Crystals of space group P-4m2 that contain phosphorus and their calculated Young's modulus, formation energy and density

Calculations with r2SCAN, carried out in GPAW, provide the Young's modulus, formation energy and density of the 6 crystals of space group P-4m2 that contain phosphorus listed in the table below. Unlike the other columns, the mean atomic mass is not calculated but is determined by the formula alone.

| crystal | Young's modulus (GPa) | formation energy (eV/atom) | density (g/cm³) | mean atomic mass (u) |
|---|---|---|---|---|
| In2SbP | 68.5 | −0.2642 | 5.29 | 95.6 |
| Ga2SbP | 106.9 | −0.3028 | 4.97 | 73.0 |
| GaInP2 | 109.3 | −0.4217 | 4.44 | 61.6 |
| AlInP2 | 107.0 | −0.5516 | 3.68 | 50.9 |
| Al4As3P | 116.5 | −0.6608 | 3.38 | 45.5 |
| GaBP2 | 207.5 | −0.2522 | 3.73 | 35.6 |

In most cases, a higher mean atomic mass is accompanied by a lower Young's modulus. Compared with AlInP2, GaInP2 has the higher mean atomic mass (61.6 u against 50.9 u) and nevertheless the higher Young's modulus (109.3 GPa against 107.0 GPa), contrary to the tendency. The highest Young's modulus in the table belongs to GaBP2, at 207.5 GPa, while the lowest is that of In2SbP, at 68.5 GPa.